The table lists band gap and effective hole mass for 9 crystals that contain phosphorus, calculated with PBE in GPAW. Structural relaxation used a different method, PBEsol. Unlike the other columns, mean atomic mass is taken from the formula rather than calculated.

| crystal | band gap (eV) | hole mass (mₑ) | mean atomic mass (u) |
|---|---|---|---|
| LiPSe2 (Cc) | 0.56 | 0.4 | 49.0 |
| Al3GaBi2SbP (Cm) | 0.36 | 0.1 | 90.2 |
| AlGa2InP4 (Pm) | 1.26 | 0.2 | 50.6 |
| KAg2PS4 (I-42m) | 1.26 | 0.7 | 51.8 |
| Ga4InAsP4 (I-4) | 1.37 | 0.2 | 59.3 |
| KPH2SO3 (Cm) | 4.76 | 7.2 | 19.0 |
| Al2Ga3InP6 (Cm) | 1.56 | 0.3 | 47.0 |
| ZnAgPS4 (I-4) | 2.35 | 0.7 | 47.5 |
| Ga2In2SbP3 (Fmm2) | 0.41 | 0.1 | 73.0 |

Averaged over the 3 crystals that contain sulfur, the effective hole mass is 2.9 mₑ. Over the remaining crystals it is 0.2 mₑ. As mean atomic mass rises, effective hole mass mostly falls. Against this tendency, the mean atomic mass of KAg2PS4 exceeds that of Al2Ga3InP6 (51.8 u against 47.0 u), while its effective hole mass is larger: 0.7 mₑ against 0.3 mₑ.